Density, volume per atom and Fermi velocity of crystals that contain cobalt

Using VASP with PBE, we calculated the density, volume per atom and Fermi velocity of 12 crystals that contain cobalt. The table summarises these values. Unlike the other columns, the mean atomic mass needs no calculation of the crystal. The formula fixes it.

<table>
<tr><th>crystal</th><th>structure</th><th>density (g/cm³)</th><th>mean atomic mass (u)</th><th>volume per atom (Å³)</th><th>mean Fermi velocity (×10⁵ m/s)</th></tr>
<tr><td>Al2CoAg</td><td>R3m</td><td>6.112</td><td>55.2</td><td>14.99</td><td>3.49</td></tr>
<tr><td>CoSi</td><td>rock salt</td><td>5.707</td><td>43.5</td><td>12.66</td><td>4.27</td></tr>
<tr><td>Co2NiPt</td><td>P4/mmm</td><td>12.625</td><td>92.9</td><td>12.22</td><td>3.21</td></tr>
<tr><td>Co2Rh</td><td>Immm</td><td>10.000</td><td>73.6</td><td>12.22</td><td>2.92</td></tr>
<tr><td>CoNiCuMo</td><td>I-4m2</td><td>9.505</td><td>69.3</td><td>12.10</td><td>2.73</td></tr>
<tr><td>Co3Mo</td><td>Cu3Au type</td><td>9.815</td><td>68.2</td><td>11.54</td><td>2.45</td></tr>
<tr><td>CoCu</td><td>P3m1</td><td>8.897</td><td>61.2</td><td>11.43</td><td>4.52</td></tr>
<tr><td>Co3Ru</td><td>Cu3Au type</td><td>10.094</td><td>69.5</td><td>11.43</td><td>2.71</td></tr>
<tr><td>CoNiCu2</td><td>P3m1</td><td>8.890</td><td>61.2</td><td>11.43</td><td>3.06</td></tr>
<tr><td>Co3Cu</td><td>R-3m</td><td>8.957</td><td>60.1</td><td>11.14</td><td>2.98</td></tr>
<tr><td>MnCo2Si</td><td>Heusler</td><td>7.492</td><td>50.2</td><td>11.13</td><td>5.16</td></tr>
<tr><td>MnCo2</td><td>CdI2 type</td><td>9.220</td><td>57.6</td><td>10.37</td><td>2.75</td></tr>
</table>

Crystals with a higher density mostly have a higher mean atomic mass as well, although this is a tendency rather than a strict rule. Not every pair follows this. Although MnCo2 has a higher density than CoNiCu2 (9.220 g/cm³ against 8.890 g/cm³), its mean atomic mass is lower (57.6 u against 61.2 u). Why is CoNiCu2 less dense than MnCo2 when its atoms are heavier? Density is the mean atomic mass over the volume per atom, and the volume per atom of CoNiCu2 is 11.43 Å³, against 10.37 Å³ for MnCo2. The larger volume fully accounts for the lower density. The mean density is 10.340 g/cm³ among the 3 crystals that contain nickel and 8.477 g/cm³ among the rest. One known feature of PBE is that its volumes are usually slightly larger than measured. The densities are therefore slightly too low.